Crystals of space group I4/mmm that contain oxygen: band gap, net spin moment per atom and volume per atom

All values in the table below are results of calculations with PBEsol in Quantum ESPRESSO 7.5. They give the band gap, net spin moment per atom and volume per atom of 9 crystals of space group I4/mmm that contain oxygen.

```
crystal      band gap (eV)  net moment per atom (μB)  volume per atom (Å³)
Sr3Fe2Br2O5            0.0                     0.656                  16.2
VO2                    0.0                     0.322                  23.1
Sr2RuS2O2              0.0                     0.253                  16.9
Sr3Ru2O7               0.0                     0.293                  12.9
Sr2VO4                 0.0                     0.117                  12.8
Sr2RhO4                0.0                     0.135                  13.4
Ba2Fe2S2OF2            0.0                     0.864                  17.3
Sr2RhS2O2              0.0                     0.151                  17.1
Y2NiO4                 0.0                     0.059                  11.5
```

The volume per atom ranges from 11.5 Å³ for Y2NiO4 to 23.1 Å³ for VO2. Crystals with a larger volume per atom tend to have a larger net spin moment per atom as well. The tendency does not hold for Sr2RhS2O2 and Sr3Fe2Br2O5. With a volume per atom of 17.1 Å³, Sr2RhS2O2 exceeds Sr3Fe2Br2O5 (16.2 Å³), but the net spin moment per atom of Sr2RhS2O2, 0.151 μB, is smaller than that of Sr3Fe2Br2O5, 0.656 μB. With almost equal volume per atom, at 17.3 Å³ for Ba2Fe2S2OF2 and 17.1 Å³ for Sr2RhS2O2, the two crystals differ distinctly in net spin moment per atom, at 0.864 μB and 0.151 μB respectively. The band gaps obtained with PBEsol are, as a rule, underestimated relative to measurement.